Density, entropy at 298 K and elastic constant C44 of crystals with the Heusler structure

For this exercise I calculated the density, entropy at 298 K and elastic constant C44 of 10 crystals with the Heusler structure with PBEsol, running VASP, and collected the results in the table below.

<table>
<tr><th>crystal</th><th>density (g/cm³)</th><th>entropy at 298 K (J/(K·mol of atoms))</th><th>C44 (GPa)</th></tr>
<tr><td>LuPd2Pb</td><td>13.0</td><td>49.43</td><td>46.91</td></tr>
<tr><td>MgScAg2</td><td>6.4</td><td>38.68</td><td>49.11</td></tr>
<tr><td>ZrZnAg2</td><td>9.0</td><td>41.97</td><td>56.49</td></tr>
<tr><td>MgZnAg2</td><td>7.8</td><td>40.30</td><td>61.09</td></tr>
<tr><td>LiIn2Pt</td><td>10.4</td><td>38.53</td><td>62.15</td></tr>
<tr><td>MgAlAg2</td><td>6.7</td><td>37.09</td><td>65.16</td></tr>
<tr><td>Ga2IrRu</td><td>13.3</td><td>33.05</td><td>104.42</td></tr>
<tr><td>LiCu2Si</td><td>5.9</td><td>27.00</td><td>106.14</td></tr>
<tr><td>TaGaRu2</td><td>13.1</td><td>30.34</td><td>131.79</td></tr>
<tr><td>AlGaRu2</td><td>9.3</td><td>28.85</td><td>135.40</td></tr>
</table>

The elastic constant C44 ranges from 46.91 GPa for LuPd2Pb up to 135.40 GPa for AlGaRu2. I see a tendency for entropy at 298 K and elastic constant C44 to move in opposite directions, with some exceptions. Among the exceptions I count ZrZnAg2 and MgScAg2. Here the crystal with the higher entropy at 298 K, ZrZnAg2 (41.97 J/(K·mol of atoms) against 38.68 J/(K·mol of atoms)), has the higher elastic constant C44 (56.49 GPa against 49.11 GPa). Among the 3 crystals that contain gallium, the elastic constant C44 averages 123.87 GPa. The remaining crystals average 63.86 GPa.